Crystals with the fcc structure: elastic constant C11, transverse speed of sound and mean nearest-neighbour distance

Table lists 10 crystals with the fcc structure with elastic constant C11, transverse speed of sound and mean nearest-neighbour distance, calculated with SevenNet-l3i5 in SevenNet.

```
crystal  C11 (GPa)  transverse speed of sound (km/s)  mean nearest-neighbour distance (Å)
Sr              14                             1.595                                4.263
Al             104                             2.539                                2.856
Ag             111                             1.476                                2.945
Co             132                             2.654                                2.492
Fe             139                             2.812                                2.470
Au             154                             0.739                                2.949
Pd             204                             2.156                                2.796
Pt             295                             1.660                                2.812
Tc             351                             2.201                                2.746
Ru             394                             2.765                                2.704
```

In most rows a higher transverse speed of sound goes with a smaller mean nearest-neighbour distance. Counterexample: transverse speed of sound of Al is higher than that of Pd (2.539 km/s, 2.156 km/s), yet the mean nearest-neighbour distance of Al is larger (2.856 Å, 2.796 Å).